Density of states near the Fermi level and net spin moment per atom for a set of crystals that contain iron

Listed: density of states near the Fermi level and net spin moment per atom of 12 crystals that contain iron, computed with PBE in PySCF. Relaxation of the structures was done earlier, with PBEsol, a different method. The mean atomic mass column is fixed by composition and is not a result of the calculations.

```
crystal     structure  DOS within 0.2 eV of the Fermi level (states/eV per atom)  mean atomic mass (u)  net moment per atom (μB)
GaFe3      Cu3Au type                                                       0.43                    59                      1.74
Fe3PdN          Pm-3m                                                       0.76                    58                      1.65
MnFeNiPt         P4mm                                                       0.66                    91                      1.86
TaFe2W        Heusler                                                       0.83                   119                      0.70
FeGe         P6_3/mmc                                                       0.93                    64                      0.99
TiTaFe2       Heusler                                                       0.72                    85                      0.23
LuYFe4          F-43m                                                       0.98                    81                      1.04
Fe3Sn        P6_3/mmc                                                       0.60                    72                      1.72
MnFeNiPd         P4mm                                                       0.63                    69                      1.90
Fe3Si      Cu3Au type                                                       0.66                    49                      1.56
FePd2Pt       Heusler                                                       0.79                   116                      0.98
FeGe      zinc blende                                                       1.60                    64                      0.98
```

A tendency is seen: as the density of states near the Fermi level rises, the net spin moment per atom mostly falls. Against this trend, the net spin moment per atom of LuYFe4 (1.04 μB) is larger than that of TiTaFe2 (0.23 μB), even though the density of states near the Fermi level of LuYFe4 (0.98 states/eV per atom) is higher than that of TiTaFe2 (0.72 states/eV per atom). The net spin moment per atom ranges from 0.23 μB for TiTaFe2 to 1.90 μB for MnFeNiPd.